Poisson's ratio, formation energy and minimum direct gap of crystals of three elements: calculated values

Please find below the Poisson's ratio, formation energy and minimum direct gap of 10 crystals of three elements, which I calculated with r2SCAN in VASP.

\begin{tabular}{lrrr}
\hline
crystal & Poisson's ratio & formation energy (eV/atom) & minimum direct gap (eV) \\
\hline
TiSiO4 (F-43m) & 0.3922 & -3.11 & 4.77 \\
TiSi3O8 (Cmmm) & 0.2337 & -2.96 & 2.23 \\
NbInO4 (P2/c) & 0.3330 & -2.56 & 3.87 \\
SrSnO3 (cubic perovskite) & 0.2460 & -2.52 & 2.99 \\
SiPbO3 (cubic perovskite) & 0.2515 & -2.00 & 3.73 \\
Ca3SnO (Pm-3m) & 0.1686 & -1.82 & 0.15 \\
Ca3PbO (Pm-3m) & 0.1663 & -1.78 & 0.20 \\
NbCu3S4 (I-42m) & 0.3875 & -0.67 & 0.65 \\
SnPb3Te4 (Pm-3m) & 0.2413 & -0.44 & 0.29 \\
Ga3SbAs2 (I-4m2) & 0.2404 & -0.35 & 0.42 \\
\hline
\end{tabular}

- The minimum direct gap and the Poisson's ratio tend to rise together: crystals with a larger minimum direct gap mostly show a higher Poisson's ratio.
- This does not hold for TiSi3O8 and SnPb3Te4. The minimum direct gap of TiSi3O8 is larger, at 2.23 eV against 0.29 eV, but its Poisson's ratio is lower, at 0.2337 against 0.2413.
- Likewise, SrSnO3 has a larger minimum direct gap than NbCu3S4, at 2.99 eV against 0.65 eV, but a lower Poisson's ratio, at 0.2460 against 0.3875.
- The Poisson's ratio is highest for TiSiO4 and lowest for Ca3PbO, at 0.3922 and 0.1663.